**Calculated distance to the site's neighbours, change in volume per atom, substitution energy and gap between filled and empty levels of strontium-doped crystals**

This table contains calculated distance to the site's neighbours, change in volume per atom, substitution energy and gap between filled and empty levels for 6 strontium-doped crystals. Method: PBE. Program: unnamed code.

| crystal | crystal structure | defect | mean distance to neighbours (Å) | change in volume (%) | substitution energy (eV) | gap between filled and empty levels (eV) |
|---|---|---|---|---|---|---|
| KAlF4 | I-4m2 | Sr-doped, cell of 48 atoms | 2.639 | 2.52 | 0.839 | 0.0 |
| KBa2AsBr2 | P-6m2 | Sr-doped, cell of 24 atoms | 3.380 | −1.30 | 0.165 | 1.1 |
| BaSb2O6 | P-31m | Sr-doped, cell of 54 atoms | 2.663 | −1.20 | 0.149 | 2.9 |
| KBa4Sb3O | Fmmm | Sr-doped, cell of 36 atoms | 2.401 | −0.72 | 0.099 | 1.0 |
| EuY2Se4 | I-42d | Sr-doped, cell of 28 atoms | 3.155 | 1.61 | 0.043 | 0.0 |
| Ba3HfTi2O9 | Pmm2 | Sr-doped, cell of 30 atoms | 2.892 | −1.18 | −0.011 | 2.2 |

The largest change in volume per atom in the table belongs to Sr-doped KAlF4 (2.52 %), the smallest change in volume per atom to Sr-doped KBa2AsBr2 (−1.30 %). The table shows a tendency for the gap between filled and empty levels to be smaller in crystals whose change in volume per atom is larger. An exception is Sr-doped BaSb2O6: its change in volume per atom is larger than that of Sr-doped KBa2AsBr2 (−1.20 % against −1.30 %), but its gap between filled and empty levels is larger (2.9 eV against 1.1 eV). Mean change in volume per atom: −1.03 % for the 3 crystals that contain oxygen, 0.94 % for the rest.

Neutral defects only. The reference for exchanged atoms is the pure elements.